Here we report the effective electron mass, refractive index and transverse speed of sound for 13 crystals of three elements, all calculated with LDA using VASP.

```
crystal         structure  electron mass (mₑ)  long-wavelength refractive index  transverse speed of sound (km/s)
Ga2CS                P3m1               0.383                              2.86                               3.5
LiAgS                Cmcm               0.335                              2.69                               1.4
Li3PSe4             I-42m               0.921                              2.37                               1.6
BaTiO3   cubic perovskite               0.548                              2.61                               4.4
NaTaO2           P6_3/mmc               1.314                              2.71                               3.6
GaCuO2           P6_3/mmc               0.493                              2.42                               3.2
HfSiO4              I-4m2               1.622                              1.97                               3.3
ZrHf3O8              P2/m               0.836                              2.20                               3.5
AgPN2               I-42d               0.497                              2.47                               3.7
Al4AsP3              Pmm2               0.298                              2.93                               4.1
ScInO3                R3c               0.401                              2.18                               3.6
ZrPtGe       half-Heusler               1.113                              4.14                               2.5
InB3N4              P-43m               0.919                              2.36                               5.4
```

The transverse speed of sound and the effective electron mass show no clear relation in this table. InB3N4 has the highest transverse speed of sound in the table, at 5.4 km/s, and LiAgS has the lowest, at 1.4 km/s.